The table covers 9 films with (100) faces. For each one it lists the minimum direct gap and ionisation energy, as calculated in VASP with PBEsol.

| crystal | crystal structure | film | minimum direct gap (eV) | ionisation energy (eV) |
|---|---|---|---|---|
| KCu3S2(100) | C2/m | 19.8 Å | 0.359 | 3.46 |
| Hf2Ti2TeO7(100) | – | 12 Å, Te at the surface | 0.502 | 5.15 |
| Si3GeC2(100) | C2 | 9.9 Å | 0.524 | 5.24 |
| RbO(100) | Immm | 10.4 Å | 1.001 | 2.03 |
| SiGe(100) | C2/c | 9.6 Å, H-capped | 1.011 | 4.60 |
| TaNO(100) | P2_1/c | 4.9 Å | 1.229 | 6.66 |
| Mg4HgTe5(100) | I-4 | 20.4 Å | 1.545 | 5.55 |
| Zr3Ti2O10(100) | – | 9 Å, Ti at the surface | 1.697 | 5.97 |
| Mg2Zn3Te5(100) | Imm2 | 6.6 Å | 1.832 | 5.38 |

As a rule, the crystals with a larger minimum direct gap also have a higher ionisation energy, though the rule is not strict. Mg2Zn3Te5(100) and TaNO(100) run against this: Mg2Zn3Te5(100) has the larger minimum direct gap (1.832 eV against 1.229 eV), yet its ionisation energy is lower (5.38 eV against 6.66 eV).